The table lists the distance to the site's neighbours and change in volume per atom of 13 point defects in crystals that contain palladium, calculated with r2SCAN in VASP.

| crystal | crystal structure | defect | mean distance to neighbours (Å) | change in volume (%) |
|---|---|---|---|---|
| Hf2Pd | I4/mmm | 5.56% Zr | 3.142 | 0.2 |
| Y3Pd4 | R-3 | Ag-doped, cell of 28 atoms | 3.010 | 0.6 |
| Pd3B | Pnma | 25% C | 2.139 | 0.1 |
| Pd4Se3S5 | R3 | 10% I | 2.681 | 2.8 |
| ScPdSb | half-Heusler | Ti-doped, cell of 24 atoms | 2.685 | -0.9 |
| Pd | fcc | 3.7% Cu | 2.730 | -1.0 |
| LiAl2Pd | Heusler | 25% Ni | 2.529 | -2.7 |
| GaCdPd10As2 | Pmmm | 10% Ag | 2.658 | 1.4 |
| ZrPdAs | P-62m | Al-doped, cell of 27 atoms | 2.724 | 0.1 |
| Pd2Pt2Si3Ge | Pm | 16.7% Ga | 2.667 | 0.4 |
| FePd3 | Cu3Au type | Zn-doped, cell of 32 atoms | 2.751 | 0.1 |
| PdP2 | Pa-3 | 12.5% Ag | 2.493 | 2.0 |
| LiPd7 | Fm-3m | Ga-doped, cell of 32 atoms | 2.737 | 0.4 |

No trend linking distance to the site's neighbours to change in volume per atom is evident in the data. Extremes of change in volume per atom: maximum 2.8 % (Pd4Se3S5 with 10% I), minimum -2.7 % (LiAl2Pd with 25% Ni). Pair with matching distance to the site's neighbours but differing change in volume per atom: Ti-doped ScPdSb (2.685 Å, -0.9 %) and GaCdPd10As2 with 10% Ag (2.658 Å, 1.4 %).